### Crystals of space group Pm-3n and their formation energy, density and lattice parameter a

The table below lists the formation energy, density and lattice parameter a of 8 crystals of space group Pm-3n, as calculated with PET-OMat-S in UPET. The mean atomic mass is included for reference. It is derived from the formula, not from the calculations.

```
crystal  formation energy (eV/atom)  density (g/cm³)  a (Å)  mean atomic mass (u)
Ta3Pb                          0.29           16.084  5.370                 187.5
Ta3Ag                          0.24           15.008  5.241                 162.7
Ta3Si                         -0.27           14.045  5.130                 142.7
Nb3Os                         -0.24           11.200  5.181                 117.2
AlMo3                         -0.21            8.568  4.960                  78.7
V3Ge                          -0.33            6.926  4.764                  56.4
V3Ga                          -0.17            6.740  4.786                  55.6
V3Ni                          -0.16            6.927  4.663                  52.9
```

As the mean atomic mass increases, the density mostly increases too. Not every pair follows this pattern. For V3Ge the mean atomic mass is 56.4 u and for V3Ni it is 52.9 u, so V3Ge has the higher mean atomic mass, yet the density of V3Ge, 6.926 g/cm³, is lower than the 6.927 g/cm³ of V3Ni. Density is obtained by dividing the mean atomic mass by the volume per atom. For a mass in u and a volume in Å³, the quotient is multiplied by 1.6605 to give g/cm³.